### Crystals of space group F-43m that contain selenium: elastic constant C12 and Poisson's ratio

For 8 crystals of space group F-43m that contain selenium, the elastic constant C12 and Poisson's ratio were calculated with PET-OMat-S using UPET 0.3.1, and the results are collected below.

| crystal | C12 (GPa) | Poisson's ratio |
|---|---|---|
| AlMo4Se8 | 50.56 | 0.266 |
| InMo4Se8 | 49.96 | 0.296 |
| MnAl4HgSe8 | 54.45 | 0.316 |
| VAl4HgSe8 | 55.82 | 0.329 |
| Al4GaHgSe8 | 48.71 | 0.331 |
| LiAlCo4Se8 | 59.62 | 0.336 |
| LiInCo4Se8 | 60.48 | 0.388 |
| LiScCo4Se8 | 68.00 | 0.456 |

Looking at the Poisson's ratio, AlMo4Se8 is at the low end of the table with 0.266 and LiScCo4Se8 at the high end with 0.456. Crystals with a higher elastic constant C12 mostly have a higher Poisson's ratio as well. It does not hold for AlMo4Se8 and Al4GaHgSe8. Here the crystal with the higher elastic constant C12, AlMo4Se8 (50.56 GPa against 48.71 GPa), is also the one whose Poisson's ratio is lower (0.266 against 0.331). For the 3 crystals that contain lithium, the mean Poisson's ratio is 0.393, while the other crystals average 0.308.